# Carbon vacancies, defect formation energy and density of states near the Fermi level

Below are the defect formation energy and density of states near the Fermi level for 10 carbon vacancies. I computed every value with PBE in GPAW 26.7.0.

| crystal | crystal structure | defect | defect formation energy (eV) | DOS within 0.4 eV of the Fermi level (states/eV per atom) |
|---|---|---|---|---|
| Si3Ge2C | Imm2 | C vacancy, cell of 29 atoms | 0.660 | 0.166 |
| Si3GeC2 | Pmm2 | C vacancy (site 2 of 3), cell of 23 atoms | 2.212 | 0.175 |
| Si4Ge2SnC3 | Cm | C vacancy (site 1 of 3), cell of 29 atoms | 1.494 | 0.199 |
| Si4Ge3C | P-43m | C vacancy, cell of 31 atoms | −0.110 | 0.222 |
| ZrC | rock salt | C vacancy, cell of 31 atoms | −0.740 | 0.226 |
| Hf2Ti3NbC6 | C2/m | C vacancy (next to 2 Hf, 1 Nb and 3 Ti), cell of 23 atoms | 1.063 | 0.264 |
| MoSi3C4 | P3m1 | C vacancy (site 3 of 4), cell of 31 atoms | 0.899 | 0.285 |
| ZrNbC2 | R-3m | C vacancy, cell of 27 atoms | 0.511 | 0.291 |
| TaNbCN | R3m | C vacancy, cell of 27 atoms | 1.080 | 0.356 |
| Ta2Nb2C3 | R3m | C vacancy (site 3 of 3), cell of 27 atoms | 0.746 | 0.384 |

There is no clear trend linking the defect formation energy to the density of states near the Fermi level across these rows. For the record: neutral defects only, and energies relative to the pure elements for any atoms exchanged.